This entry gives the calculated formation energies for 12 crystals that contain aluminium, obtained with PBE in ABINIT. The calculations do not produce the mean atomic mass. The formula alone determines it.

| crystal | structure | formation energy (eV/atom) | mean atomic mass (u) |
|---|---|---|---|
| Li2ZrAlBO6 | R3m | −2.445 | 21.7 |
| Al2PN | P3m1 | −0.682 | 24.7 |
| Sc5Al3N8 | Pm | −1.589 | 26.1 |
| Al3InN4 | P3m1 | −0.934 | 31.5 |
| AlIn2BN4 | P3m1 | −0.120 | 40.4 |
| Y4AlGa3N8 | Pm | −0.961 | 44.0 |
| Al2GaIn3N6 | Cm | −0.424 | 46.0 |
| AlGa2AsPN | C222_1 | −0.434 | 47.7 |
| Hf2NbAl3C6 | C2 | −0.098 | 50.2 |
| AlGaIn2AsP3 | Pm | −0.330 | 61.8 |
| Al2Cu2Pt | R3m | −0.264 | 75.2 |
| AlGaIn2Sb4 | R3m | −0.121 | 101.7 |

At −0.098 eV/atom, the formation energy of Hf2NbAl3C6 is the highest in the table. The lowest formation energy belongs to Li2ZrAlBO6, with −2.445 eV/atom. The table shows a tendency for the mean atomic mass to be higher when the formation energy is higher. One exception involves AlIn2BN4 and AlGa2AsPN. The formation energy of AlIn2BN4 (−0.120 eV/atom) exceeds that of AlGa2AsPN (−0.434 eV/atom), while its mean atomic mass (40.4 u) is lower than that of AlGa2AsPN (47.7 u). The tendency fails for Al2PN and Y4AlGa3N8 too. Here Al2PN has the higher formation energy, −0.682 eV/atom against −0.961 eV/atom, but its mean atomic mass (24.7 u) is lower than that of Y4AlGa3N8 (44.0 u). A similar formation energy does not mean a similar mean atomic mass: AlIn2BN4 has −0.120 eV/atom and 40.4 u, AlGaIn2Sb4 has −0.121 eV/atom and 101.7 u.